In this example, 11 crystals of space group P3m1 that contain nickel are compared. Their formation energy and elastic constant C33 were calculated with SevenNet-0, using SevenNet 0.13.0.

| crystal | formation energy (eV/atom) | C33 (GPa) |
|---|---|---|
| CoNiIrSi6 | -0.4524 | 223.22 |
| Co3NiPt | 0.1837 | 360.04 |
| Zr3Ni2RuSi3 | -0.5093 | 157.34 |
| Ni3Si5As | -0.3411 | 191.42 |
| CoNiRuGe6 | -0.1982 | 153.65 |
| Co6Ni5Ru3 | 0.1077 | 324.42 |
| NiPtGe3 | -0.2375 | 128.37 |
| AlCoNi | -0.1800 | 262.06 |
| Fe2NiPt | 0.0897 | 393.39 |
| Ni3Si5Sb | -0.3290 | 164.95 |
| FeCoNi | 0.0690 | 267.24 |

The highest formation energy in the table is found for Co3NiPt (0.1837 eV/atom), and the lowest formation energy for Zr3Ni2RuSi3 (-0.5093 eV/atom). It can be seen that formation energy and elastic constant C33 mostly rise together: the crystals with a higher formation energy usually have a higher elastic constant C33.

An exception to this tendency is formed by CoNiRuGe6 and CoNiIrSi6. The formation energy of CoNiRuGe6 is higher (-0.1982 eV/atom against -0.4524 eV/atom), yet its elastic constant C33 (153.65 GPa) is lower than that of CoNiIrSi6 (223.22 GPa). Another exception is seen when NiPtGe3 is compared with Zr3Ni2RuSi3. Although the formation energy of NiPtGe3 is higher (-0.2375 eV/atom versus -0.5093 eV/atom), the elastic constant C33 of NiPtGe3 is lower, with 128.37 GPa against 157.34 GPa. The 4 crystals that contain silicon have a mean formation energy of -0.4080 eV/atom. For the others, a mean of -0.0237 eV/atom is found.